For each of 11 phosphorus-doped crystals the table gives distance to the site's neighbours and maximum gap near the Fermi level from GFN1-xTB calculations run in tblite.

| crystal | crystal structure | defect | mean distance to neighbours (Å) | max. gap near the Fermi level (eV) |
|---|---|---|---|---|
| BN | zinc blende | P-doped, cell of 54 atoms | 1.786 | 8.351 |
| AlB5N6 | Cm | P-doped, cell of 48 atoms | 1.861 | 3.228 |
| WS2 | – | P-doped, sheet, cell of 36 atoms | 2.450 | 2.262 |
| Si5SnC6 | Pm | P-doped, cell of 24 atoms | 1.874 | 1.611 |
| WMoSe4 | – | P-doped, sheet, cell of 36 atoms | 2.482 | 1.595 |
| Si4SnC5 | P3m1 | P-doped, cell of 30 atoms | 2.203 | 1.517 |
| GeC | P3m1 | P-doped, cell of 30 atoms | 2.327 | 1.486 |
| SiC | Cmc2_1 | P-doped, +2% biaxial strain in the (11-20) plane, cell of 32 atoms | 2.224 | 1.337 |
| W4SeS7 | Cm | P-doped, cell of 24 atoms | 2.457 | 0.956 |
| ZrSeS | – | P-doped, sheet, cell of 36 atoms | 2.571 | 0.571 |
| Ge | P4_32_12 | P-doped, cell of 24 atoms | 2.513 | 0.359 |

A larger distance to the site's neighbours generally goes with a smaller maximum gap near the Fermi level here, though not in every case. The tendency fails for P-doped WS2 compared with P-doped Si4SnC5. Its distance to the site's neighbours is larger (2.450 Å against 2.203 Å), but its maximum gap near the Fermi level is larger (2.262 eV against 1.517 eV). Compared with P-doped SiC, P-doped WMoSe4 too combines a larger distance to the site's neighbours (2.482 Å against 2.224 Å) with a larger maximum gap near the Fermi level (1.595 eV against 1.337 eV). The distance to the site's neighbours is largest for P-doped ZrSeS (2.571 Å) and smallest for P-doped BN (1.786 Å). Averaged over the 3 crystals that contain selenium, the distance to the site's neighbours is 2.503 Å, against 2.155 Å for the rest.